## Computed Debye temperature, mean nearest-neighbour distance and bulk modulus of crystals of space group R-3m

I calculated the Debye temperature, mean nearest-neighbour distance and bulk modulus of 11 crystals of space group R-3m with PET-MAD-S 1.6 in UPET, and the results are in the table below.

| crystal | elastic Debye temperature (K) | mean nearest-neighbour distance (Å) | bulk modulus (GPa) |
|---|---|---|---|
| ZnCdC2N4 | 379.47 | 1.4876 | 107 |
| InAlN2 | 671.32 | 2.1369 | 225 |
| Nb5CN4 | 501.55 | 2.1976 | 272 |
| NaAgF2 | 202.29 | 2.3266 | 59 |
| Ta2AlC | 403.82 | 2.3465 | 158 |
| Cd2NF | 261.36 | 2.3766 | 98 |
| Zr2SeC | 491.92 | 2.4539 | 144 |
| MgPd | 249.36 | 2.6926 | 86 |
| AuSn | 118.57 | 2.8604 | 66 |
| Na6ZnGa2 | 212.81 | 2.8818 | 21 |
| K4ZnAs2 | 194.55 | 2.9045 | 17 |

The bulk modulus and the mean nearest-neighbour distance mostly move in opposite directions here: when the bulk modulus is higher, the mean nearest-neighbour distance tends to be smaller. Zr2SeC and NaAgF2 go against this. The bulk modulus of Zr2SeC is higher (144 GPa against 59 GPa), but its mean nearest-neighbour distance is larger than that of NaAgF2 (2.4539 Å against 2.3266 Å).

Nb5CN4 and ZnCdC2N4 go against the tendency as well: Nb5CN4 has the higher bulk modulus (272 GPa against 107 GPa), yet its mean nearest-neighbour distance of 2.1976 Å is larger than the 1.4876 Å of ZnCdC2N4. Of all the crystals here, K4ZnAs2 has the largest mean nearest-neighbour distance (2.9045 Å), while ZnCdC2N4 has the smallest (1.4876 Å).